# Point defects in crystals that contain tungsten compared by distance to the site's neighbours and maximum gap near the Fermi level

The table lists the distance to the site's neighbours and maximum gap near the Fermi level of 10 point defects in crystals that contain tungsten. All values were calculated with GFN1-xTB in tblite.

\begin{tabular}{lrrrr}
\hline
crystal & crystal structure & defect & mean distance to neighbours (Å) & max. gap near the Fermi level (eV) \\
\hline
WMoS4 & P-6m2 & 11.1\% V & 2.363 & 0.7 \\
WSeS & – & 25\% Cr, sheet & 2.379 & 1.1 \\
W3MoSe3S5 & Cm & 10\% P & 2.463 & 0.6 \\
W4Se3S5 & P3m1 & Mo-doped, cell of 36 atoms & 2.490 & 0.8 \\
WSe2 & – & 25\% Nb, sheet & 2.533 & 1.5 \\
WMo2Se6 & Cm & As-doped, cell of 27 atoms & 2.566 & 0.7 \\
WMo3TeSe7 & Cm & As-doped, cell of 24 atoms & 2.605 & 0.4 \\
W3Se5S & – & Sb-doped, sheet, cell of 36 atoms & 2.719 & 1.5 \\
WS2 & R3m & 12.5\% Sb & 2.749 & 0.7 \\
WMoSe4 & P-3m1 & Br-doped, cell of 36 atoms & 2.794 & 0.6 \\
\hline
\end{tabular}

Of all entries, Br-doped WMoSe4 shows the largest distance to the site's neighbours (2.794 Å). The smallest distance to the site's neighbours belongs to WMoS4 with 11.1% V (2.363 Å). The distance to the site's neighbours and the maximum gap near the Fermi level show no clear relation in this table.